For 7 crystals of space group P-4m2 that contain nitrogen, the band gap, effective hole mass and volume per atom given below were calculated with r2SCAN using GPAW.

| crystal | band gap (eV) | hole mass (mₑ) | volume per atom (Å³) |
|---|---|---|---|
| InBN2 | 1.137 | 0.4 | 9.97 |
| AlB3N4 | 3.952 | 0.8 | 6.92 |
| YGaN2 | 0.784 | 1.4 | 14.72 |
| NaHfCuN2 | 0.659 | 1.5 | 15.32 |
| RbMgScN2 | 1.693 | 1.6 | 20.13 |
| RbScCdN2 | 0.636 | 1.6 | 21.23 |
| ScAlN2 | 2.581 | 1.9 | 12.39 |

Band gap and volume per atom tend to move in opposite directions, a larger band gap mostly going with a smaller volume per atom. RbMgScN2 departs from this: its band gap is larger than that of YGaN2 (1.693 eV against 0.784 eV), yet its volume per atom is larger (20.13 Å³ against 14.72 Å³).

Averaged over the 3 crystals that contain scandium, the volume per atom is 17.92 Å³, compared with 11.73 Å³ for the rest. AlB3N4 has the smallest volume per atom (6.92 Å³), and RbScCdN2 the largest (21.23 Å³).